For 8 films with (001) faces, we calculated the mean nearest-neighbour distance and surface energy. The calculations used SevenNet-0 and were carried out in SevenNet 0.13.0.

| crystal | crystal structure | film | mean nearest-neighbour distance (Å) | surface energy (J/m²) |
|---|---|---|---|---|
| SnAs(001) | rock salt | 11.4 Å | 2.776 | 0.178 |
| NiBi2(001) | C2/m | 10.9 Å | 2.663 | 0.194 |
| SrO(001) | rock salt | 13.0 Å | 2.540 | 0.464 |
| TiO2(001) | I4_1/amd | 16.7 Å | 1.951 | 1.030 |
| NiRuSiGe(001) | P2_1 | 14.1 Å | 2.383 | 1.057 |
| TiN(001) | rock salt | 18.9 Å | 2.099 | 1.426 |
| NbC(001) | rock salt | 17.8 Å | 2.185 | 1.516 |
| AlCo(001) | P2_13 | 11.4 Å | 2.375 | 2.071 |

SnAs(001) has the largest mean nearest-neighbour distance in the table. The smallest belongs to TiO2(001). As a rule, the mean nearest-neighbour distance is smaller where the surface energy is higher. AlCo(001) and TiO2(001) break the pattern. The surface energy of AlCo(001), 2.071 J/m², is higher than the 1.030 J/m² of TiO2(001). Even so, its mean nearest-neighbour distance is larger: 2.375 Å against 1.951 Å.